# Computed values for films that contain silicon: mean nearest-neighbour distance and work function

Calculations with r2SCAN in the unnamed code give the mean nearest-neighbour distance and work function for each of the 16 films that contain silicon in the table.

```
crystal	crystal structure	film	mean nearest-neighbour distance (Å)	work function (eV)
HfTa2Si6(001)	C222	19.9 Å	2.58	4.1
Ta2Pt6Si3Ge(100)	–	8 Å, Ta at the surface	2.48	4.7
NiPtSi2(010)	Pmc2_1	5.9 Å	2.30	4.8
Hf4Ti2Si3(100)	–	10 Å, Ti at the surface	2.66	3.0
Zr3RuW2Si3(010)	–	12 Å, Si at the surface	2.59	3.9
ZrTaIr2Si2(100)	Pmn2_1	3.9 Å	2.48	4.1
NiSi(001)	P2_13	6.8 Å	2.30	4.6
Si13Ge2C5(11-20)	–	8 Å, Ge at the surface	2.00	4.6
BaSi2(10-11)	P6/mmm	8.7 Å	2.72	3.0
TaW2Si6(100)	C2/m	7.9 Å	2.54	4.4
ZrHfTi2Si4(100)	–	10 Å, Hf at the surface	2.55	3.7
ScZrHf2Si4(100)	–	11 Å, Sc at the surface	2.60	3.5
HfTi2Si3(100)	–	11 Å, Hf at the surface	2.67	3.5
IrRuSi2(110)	P4/mmm	19.0 Å	2.48	4.8
TiTa2Si2(100)	P4/mbm	9.9 Å	2.51	4.3
RuSi(001)	P2_13	7.1 Å	2.41	4.6
```

There is a general trend in the table. When the mean nearest-neighbour distance is larger, the work function is in most cases smaller. The trend does not hold for IrRuSi2(110) and NiSi(001). Although IrRuSi2(110) has the larger mean nearest-neighbour distance, 2.48 Å compared with 2.30 Å, its work function of 4.8 eV is larger than that of NiSi(001), 4.6 eV. Likewise, the tendency does not hold for TaW2Si6(100) and ZrTaIr2Si2(100). TaW2Si6(100) has the larger mean nearest-neighbour distance of the two (2.54 Å, while ZrTaIr2Si2(100) has 2.48 Å), and yet its work function (4.4 eV) is larger than that of ZrTaIr2Si2(100) (4.1 eV). A mean work function of 3.6 eV is found for the 5 crystals that contain hafnium, against 4.3 eV for the remaining ones.